## Computed Debye temperature and lattice parameter a of crystals of space group P31m

Calculated values of the Debye temperature and lattice parameter a are reported for 9 crystals of space group P31m. All calculations were performed with UPET 0.3.1 at the PET-OMat-S+D3(BJ) level.

```
crystal        elastic Debye temperature (K)  a (Å)
Mg3Si2SnN6                             636.6  5.519
B6Sb5P                                 507.5  6.223
Al3In3SbAs3P2                          293.4  7.189
Al3In3Sb2As3P                          268.5  7.341
Mg3Zn3Te5Se                            195.8  7.529
CdHg5S6                                167.9  7.242
Cd6Te2SeS3                             164.0  7.495
Cd6Te5Se                               152.0  7.896
MgSn2I3Br3                             144.3  7.433
```

The highest Debye temperature is found for Mg3Si2SnN6 (636.6 K), the lowest for MgSn2I3Br3 (144.3 K). As a general tendency, crystals whose Debye temperature is higher have a smaller lattice parameter a. An exception is provided by Mg3Zn3Te5Se and MgSn2I3Br3: Mg3Zn3Te5Se has the higher Debye temperature (195.8 K against 144.3 K), yet its lattice parameter a is larger (7.529 Å against 7.433 Å). The 3 crystals that contain cadmium show a mean Debye temperature of 161.3 K, compared with 341.0 K for the remaining ones.